### Product of resistivity and mean free path and mean nearest-neighbour distance of crystals with the bcc structure

The 12 crystals with the bcc structure in the table come with their product of resistivity and mean free path and mean nearest-neighbour distance. These are PBE results from VASP.

| crystal | resistivity × mean free path (×10⁻¹⁶ Ω m²) | mean nearest-neighbour distance (Å) |
|---|---|---|
| La | 6.76 | 3.6663 |
| Nb | 3.95 | 2.8759 |
| V | 3.50 | 2.5966 |
| Bi | 6.65 | 3.4473 |
| Sr | 32.28 | 4.1176 |
| Li | 9.39 | 2.9701 |
| Zr | 5.74 | 3.0966 |
| Na | 14.16 | 3.6228 |
| Ta | 4.29 | 2.8741 |
| Fe | 5.41 | 2.4505 |
| Pb | 7.84 | 3.4632 |
| Sn | 5.99 | 3.2975 |

Where the mean nearest-neighbour distance is larger, the product of resistivity and mean free path is usually larger too. Compare Bi (mean nearest-neighbour distance 3.4473 Å, product of resistivity and mean free path 6.65 ×10⁻¹⁶ Ω m²) with Li (mean nearest-neighbour distance 2.9701 Å, product of resistivity and mean free path 9.39 ×10⁻¹⁶ Ω m²). Here the crystal with the larger mean nearest-neighbour distance has the smaller product of resistivity and mean free path. The largest mean nearest-neighbour distance in the table belongs to Sr, at 4.1176 Å. The smallest belongs to Fe, at 2.4505 Å.